Crystals with the rock-salt structure: Poisson's ratio, lattice parameter a and density

Below are 14 crystals with the rock-salt structure. Their Poisson's ratio, lattice parameter a and density come from calculations with rVV10 in the unnamed plane-wave code.

| crystal | Poisson's ratio | a (Å) | density (g/cm³) |
|---|---|---|---|
| MgO | 0.190 | 4.2524 | 3.5 |
| BN | 0.190 | 3.5282 | 3.8 |
| GeS | 0.203 | 5.5080 | 4.2 |
| TiN | 0.226 | 4.2748 | 5.3 |
| GeSe | 0.203 | 5.7371 | 5.3 |
| GeTe | 0.182 | 6.0937 | 5.9 |
| NiO | 0.357 | 4.2451 | 6.5 |
| CdTe | 0.325 | 6.1613 | 6.8 |
| ZrN | 0.251 | 4.6282 | 7.1 |
| PbS | 0.267 | 6.0301 | 7.2 |
| PbTe | 0.251 | 6.5969 | 7.7 |
| ThS | 0.367 | 5.7723 | 9.1 |
| ThC | 0.269 | 5.3929 | 10.3 |
| ThN | 0.284 | 5.2165 | 11.5 |

- Of all the crystals, ThN has the highest density (11.5 g/cm³). MgO has the lowest density (3.5 g/cm³).
- There is a trend in the table. Crystals with a higher density tend to have a higher Poisson's ratio.
- PbTe does not fit the trend when compared with NiO. It has the higher density of the two (7.7 g/cm³ and 6.5 g/cm³). However, its Poisson's ratio is lower (0.251 and 0.357).